## Crystals of two elements: Fermi velocity and density of states near the Fermi level

This table holds Fermi velocity and density of states near the Fermi level for 12 crystals of two elements. The values come from RPBE calculations in GPAW. Geometries were relaxed with PBE in a preceding step. Mean atomic mass comes from the formula, not from the calculations.

| crystal | mean atomic mass (u) | mean Fermi velocity (×10⁵ m/s) | DOS within 0.2 eV of the Fermi level (states/eV per atom) |
|---|---|---|---|
| AgW3 (P2/m) | 164.85 | 3.68 | 0.67 |
| NiRu2 (CdI2 type) | 86.94 | 3.58 | 1.44 |
| TaW3 (P2/m) | 183.12 | 7.44 | 0.35 |
| AlNi (Pmmn) | 42.84 | 4.42 | 0.64 |
| FeCo3 (P-6m2) | 58.16 | 2.56 | 1.04 |
| HfGa (WC type) | 124.11 | 3.96 | 1.04 |
| BeTe (rock salt) | 68.31 | 6.92 | 0.31 |
| BeTe (NiAs type) | 68.31 | 5.90 | 0.16 |
| CuO (P4_2/mmc) | 39.77 | 3.04 | 0.55 |
| IrRu2 (CdI2 type) | 131.45 | 5.81 | 0.97 |
| MnNi3 (Cu3Au type) | 57.75 | 2.67 | 1.00 |
| LiPt (WC type) | 101.01 | 8.65 | 0.31 |

Crystals with a higher density of states near the Fermi level mostly have a lower Fermi velocity. Compare HfGa and CuO: the density of states near the Fermi level is 1.04 states/eV per atom against 0.55 states/eV per atom, the Fermi velocity 3.96 ×10⁵ m/s against 3.04 ×10⁵ m/s, so HfGa combines a higher density of states near the Fermi level with a Fermi velocity that is higher. The tendency also fails for NiRu2 and MnNi3. Although the density of states near the Fermi level of NiRu2 is higher (1.44 states/eV per atom against 1.00 states/eV per atom), its Fermi velocity is higher (3.58 ×10⁵ m/s against 2.67 ×10⁵ m/s for MnNi3). The 3 crystals that contain nickel have a mean density of states near the Fermi level of 1.03 states/eV per atom, the others one of 0.60 states/eV per atom. The density of states near the Fermi level is highest for NiRu2 (1.44 states/eV per atom) and lowest for BeTe (NiAs type) (0.16 states/eV per atom).